This table holds calculated band gap and volume per atom for 10 crystals that contain potassium. The method is LDA, the program VASP. The mean atomic mass follows directly from each formula.

```json
[
  {"crystal": "KAlRu2O6", "structure": "Imm2", "band gap (eV)": 0.000, "volume per atom (Å³)": 10.38, "mean atomic mass (u)": 36},
  {"crystal": "KLiTa2O6", "structure": "Pmm2", "band gap (eV)": 2.044, "volume per atom (Å³)": 12.31, "mean atomic mass (u)": 50},
  {"crystal": "K2TaSbO6", "structure": "P4/mmm", "band gap (eV)": 0.907, "volume per atom (Å³)": 12.34, "mean atomic mass (u)": 48},
  {"crystal": "K2TaNbO6", "structure": "Fm-3m", "band gap (eV)": 1.768, "volume per atom (Å³)": 12.42, "mean atomic mass (u)": 45},
  {"crystal": "K2TaNbO6", "structure": "R-3m", "band gap (eV)": 1.756, "volume per atom (Å³)": 12.42, "mean atomic mass (u)": 45},
  {"crystal": "KLaHf2O6", "structure": "P4/mmm", "band gap (eV)": 3.399, "volume per atom (Å³)": 13.27, "mean atomic mass (u)": 63},
  {"crystal": "KSrZrNbO6", "structure": "F-43m", "band gap (eV)": 2.257, "volume per atom (Å³)": 13.28, "mean atomic mass (u)": 41},
  {"crystal": "K2TaCl6", "structure": "Fm-3m", "band gap (eV)": 0.000, "volume per atom (Å³)": 23.82, "mean atomic mass (u)": 52},
  {"crystal": "K2SnBi2S6", "structure": "P-31m", "band gap (eV)": 1.000, "volume per atom (Å³)": 26.34, "mean atomic mass (u)": 73},
  {"crystal": "K2Ge2Se5", "structure": "C2/c", "band gap (eV)": 1.158, "volume per atom (Å³)": 26.72, "mean atomic mass (u)": 69}
]
```

The largest volume per atom in the table belongs to K2Ge2Se5, 26.72 Å³, the smallest to KAlRu2O6, 10.38 Å³. Crystals with a higher mean atomic mass mostly have a larger volume per atom as well. KLiTa2O6 and KSrZrNbO6 run against this: KLiTa2O6 has the higher mean atomic mass (50 u against 41 u), yet its volume per atom is smaller (12.31 Å³ against 13.28 Å³). For the 7 crystals that contain oxygen, the mean volume per atom is 12.35 Å³. For the rest it is 25.63 Å³.

The calculations do not settle whether these crystals can be made, and some of them have never existed outside paper.